**Minimum direct gap and ionisation energy across a set of films that contain chlorine**

The table lists minimum direct gap and ionisation energy for 15 films that contain chlorine. All values were calculated with HSE06 in VASP. The calculations start from structures that had already been relaxed with PBEsol.

```
crystal	crystal structure	film	minimum direct gap (eV)	ionisation energy (eV)
CuCl(110)	zinc blende	9.4 Å	2.71	6.444
Mg2AsCl(11-20)	R3m	4.4 Å	2.64	5.802
KAuCl2(001)	–	12 Å, Au at the surface	2.80	7.549
Cu5Cl3F2(110)	–	9 Å, F at the surface	2.76	5.963
AgCl(110)	rock salt	9.6 Å	2.49	6.436
Zn2NCl(010)	Pna2_1	10.9 Å	3.58	7.021
InCl(001)	–	9 Å, In at the surface	2.47	5.386
SrCl2(010)	–	13 Å, Cl at the surface	6.45	8.495
PbCl2(110)	fluorite	7.3 Å	4.24	7.147
Cs2WCl4F2(110)	–	7 Å, F at the surface	0.83	4.125
Cs2TiCl6(111)	Fm-3m	11.8 Å	3.73	7.568
CsHClF(010)	Ima2	6.9 Å	6.42	7.767
Sr2ICl3(010)	–	13 Å, I at the surface	4.94	7.351
CsCl(110)	rock salt	12.2 Å	5.38	6.438
Li2AgCl3(010)	Immm	7.9 Å	4.71	6.770
```

Crystals with a higher ionisation energy mostly have a larger minimum direct gap as well. The tendency does not hold for every pair. For KAuCl2(001), the ionisation energy is higher than for CsCl(110) (7.549 eV and 6.438 eV), but the minimum direct gap is smaller (2.80 eV and 5.38 eV). The ionisation energy ranges from 4.125 eV for Cs2WCl4F2(110) to 8.495 eV for SrCl2(010). CuCl(110) and CsCl(110) have nearly the same ionisation energy, 6.444 eV and 6.438 eV. Their minimum direct gap differs clearly, with 2.71 eV for CuCl(110) and 5.38 eV for CsCl(110).